Band gap, effective hole mass and effective electron mass for a set of crystals of space group Cm

We consider here 6 crystals of space group Cm, whose band gap, effective hole mass and effective electron mass were computed with revPBE+D3(BJ) in CP2K and are listed in the table that follows. The geometries used here are those obtained from an earlier relaxation with PBE. The column giving the mean atomic mass is derived from the formula, not from the calculations.

| crystal | band gap (eV) | mean atomic mass (u) | hole mass (mₑ) | electron mass (mₑ) |
|---|---|---|---|---|
| MgZnCd2Te4 | 1.089 | 103 | 0.231 | 0.1 |
| Zn2Cd3Se2S3 | 1.024 | 72 | 0.283 | 0.1 |
| Zn3Cd2Se2S3 | 1.241 | 68 | 0.284 | 0.1 |
| Zn4CdSe2S3 | 1.393 | 63 | 0.301 | 0.1 |
| AlGaIn3P5 | 1.040 | 60 | 0.188 | 0.1 |
| AlGa5N6 | 2.114 | 38 | 0.451 | 0.2 |

A larger band gap tends to accompany a larger effective hole mass in this table. Compare MgZnCd2Te4 with Zn2Cd3Se2S3. With 1.089 eV against 1.024 eV, MgZnCd2Te4 has a larger band gap, yet its effective hole mass of 0.231 mₑ is smaller than the 0.283 mₑ of Zn2Cd3Se2S3. The effective hole mass is largest for AlGa5N6, with 0.451 mₑ, and smallest for AlGaIn3P5, with 0.188 mₑ.